## Comparison of effective electron mass, band gap, effective hole mass and density across crystals of space group R-3m

For 11 crystals of space group R-3m, we calculated the effective electron mass, band gap, effective hole mass and density with r2SCAN+D3(BJ) in the unnamed code, and the results are collected below.

| crystal | electron mass (mₑ) | band gap (eV) | hole mass (mₑ) | density (g/cm³) |
|---|---|---|---|---|
| MgGa2Se4 | 0.1 | 0.826 | 0.700 | 4.8 |
| InS | 0.2 | 1.180 | 0.337 | 4.6 |
| Bi2TeS2 | 0.2 | 1.413 | 0.942 | 7.0 |
| ZnGa2S4 | 0.2 | 1.589 | 0.866 | 3.9 |
| Sc4GaN5 | 0.3 | 0.729 | 0.656 | 4.9 |
| LiCuCl2 | 0.4 | 2.590 | 1.909 | 3.6 |
| Al4GaN5 | 0.4 | 4.071 | 0.936 | 4.9 |
| LuYSe2F2 | 0.5 | 2.150 | 0.433 | 6.3 |
| ScAgO2 | 0.6 | 2.529 | 0.707 | 5.6 |
| La2SeCl2F2 | 0.9 | 3.051 | 1.003 | 4.9 |
| MgSc2Se4 | 1.8 | 1.747 | 1.171 | 3.7 |

Crystals with a larger effective electron mass mostly show a larger band gap as well, with some exceptions. Comparing MgSc2Se4 and Al4GaN5 shows an exception. The effective electron mass is larger for MgSc2Se4 (1.8 mₑ) than for Al4GaN5 (0.4 mₑ). The band gap, however, is smaller for MgSc2Se4 (1.747 eV) than for Al4GaN5 (4.071 eV).